The mean nearest-neighbour distance, ionisation energy and electron affinity of 8 films with (11-20) faces were computed at the PBEsol level with Quantum ESPRESSO. The table below collects the results.

| crystal | crystal structure | film | mean nearest-neighbour distance (Å) | ionisation energy (eV) | electron affinity (eV) |
|---|---|---|---|---|---|
| InBP2(11-20) | R3m | 3.6 Å | 2.04 | 5.40 | 4.24 |
| CdPbTe2(11-20) | R-3m | 8.8 Å | 2.86 | 4.74 | 4.25 |
| AlIn2Sb3(11-20) | P3m1 | 6.8 Å | 2.74 | 4.73 | 4.63 |
| CdPb3S4(11-20) | R-3m | 10.2 Å | 2.66 | 4.68 | 4.11 |
| Mg2SeS(11-20) | R-3m | 5.6 Å | 2.58 | 4.64 | 4.22 |
| AlInCu2O4(11-20) | P-3m1 | 4.6 Å | 1.85 | 4.54 | 4.13 |
| ScGaN2(11-20) | P3m1 | 10.1 Å | 1.95 | 4.39 | 2.44 |
| ZrSiC2(11-20) | P6_3mc | 6.6 Å | 1.91 | 3.55 | 2.86 |

The highest ionisation energy was found for InBP2(11-20), at 5.40 eV. The lowest ionisation energy belonged to ZrSiC2(11-20), at 3.55 eV. Crystals with a higher ionisation energy mostly had a larger electron affinity as well. Against this tendency, the electron affinity of InBP2(11-20) (4.24 eV) was smaller than that of AlIn2Sb3(11-20) (4.63 eV), even though its ionisation energy was higher (5.40 eV against 4.73 eV). Averaged over the 3 crystals that contain indium, the ionisation energy was 4.89 eV. For the remaining crystals the mean was 4.40 eV.